Table: band gap and electron affinity of films that contain phosphorus

Below are band gap and electron affinity of 9 films that contain phosphorus. All values come from AM05 calculations run in SIESTA. The crystal structures had been relaxed with r2SCAN before these calculations.

| crystal | crystal structure | film | band gap (eV) | electron affinity (eV) |
|---|---|---|---|---|
| Ca2PI(11-20) | R-3m | 12.9 Å | 1.548 | 1.825 |
| BaZn2P2(100) | I4/mmm | 4.0 Å | 1.227 | 2.082 |
| AlGa4P5(11-20) | R3m | 3.8 Å | 1.990 | 3.572 |
| Ga2InP3(10-10) | P6_3mc | 6.8 Å | 1.251 | 3.711 |
| Al4GaAsP4(11-20) | R3m | 7.8 Å | 1.282 | 4.079 |
| Al2InPN2(11-20) | P3m1 | 5.2 Å | 0.562 | 4.346 |
| ZnSiAsP(010) | Cc | 11.6 Å | 0.812 | 4.395 |
| OsP2(010) | Pnnm | 14.7 Å | 0.536 | 4.742 |
| BP(110) | zinc blende | 20.8 Å | 0.290 | 5.083 |

The band gap spans 0.290 eV (BP(110)) to 1.990 eV (AlGa4P5(11-20)). As a rule, though not without exceptions, a crystal with a larger electron affinity has a smaller band gap. Not every pair follows this. For Al4GaAsP4(11-20) the electron affinity is 4.079 eV, for BaZn2P2(100) it is 2.082 eV, yet the band gap of Al4GaAsP4(11-20), at 1.282 eV, is larger than the 1.227 eV of BaZn2P2(100). The mean band gap is 1.508 eV among the 3 crystals that contain gallium and 0.829 eV among the rest.